The densities of states near the Fermi level of 6 crystals that contain copper were calculated with revPBE+D3(BJ), using GPAW, and are given in the table. Before these runs, each structure was relaxed with PBE. Mean atomic mass is taken from the formula alone.

\begin{tabular}{lrr}
\hline
crystal & DOS within 0.2 eV of the Fermi level (states/eV per atom) & mean atomic mass (u) \\
\hline
La2GaCu (P4/mmm) & 0.933 & 102.77 \\
La2AlCu (P4/mmm) & 0.866 & 92.09 \\
La2CuSi (P4/mmm) & 0.761 & 92.36 \\
KCuCl3 (cubic perovskite) & 0.319 & 41.80 \\
GaCu3 (P6\_3/mmc) & 0.296 & 65.09 \\
Al2CuAg2 (Immm) & 0.296 & 66.65 \\
\hline
\end{tabular}

Crystals with a higher density of states near the Fermi level mostly have a higher mean atomic mass, with some exceptions. One exception: the density of states near the Fermi level of KCuCl3 is higher than that of Al2CuAg2, 0.319 states/eV per atom against 0.296 states/eV per atom, yet its mean atomic mass, 41.80 u, is lower than 66.65 u. The 3 crystals that contain lanthanum have a mean density of states near the Fermi level of 0.853 states/eV per atom, the rest 0.304 states/eV per atom.